Formation energies of crystals that contain tin

For 9 crystals that contain tin, the formation energies were calculated with PBE, using VASP 6.6.1. The values are given in the table below. It should be noted that the mean atomic mass is taken from the formula rather than from the calculations.

```
crystal            formation energy (eV/atom)  mean atomic mass (u)
ErNi6Sn6 (P6/mmm)                      -0.285                    95
PdPtSnBi (P-6m2)                       -0.389                   157
CoAu2Sn (P-6m2)                         0.267                   143
SnH (P4_2/mmc)                          0.441                    60
SrSn2Pb (P4/mmm)                       -0.371                   133
Mo6SnPb (Pm-3)                          0.257                   113
MgCu2SnTe4 (I-4)                       -0.312                    98
Tm2Co2Sn (Pbam)                        -0.387                   115
PtSn (NiAs type)                       -0.568                   157
```

Crystals with a higher mean atomic mass mostly have a lower formation energy. An exception is found in CoAu2Sn and MgCu2SnTe4: CoAu2Sn has the higher mean atomic mass of the two (143 u against 98 u), yet its formation energy is higher than that of MgCu2SnTe4 (0.267 eV/atom against -0.312 eV/atom). For Mo6SnPb and Tm2Co2Sn, the mean atomic mass is almost equal (113 u and 115 u), while the formation energy is clearly not (0.257 eV/atom and -0.387 eV/atom).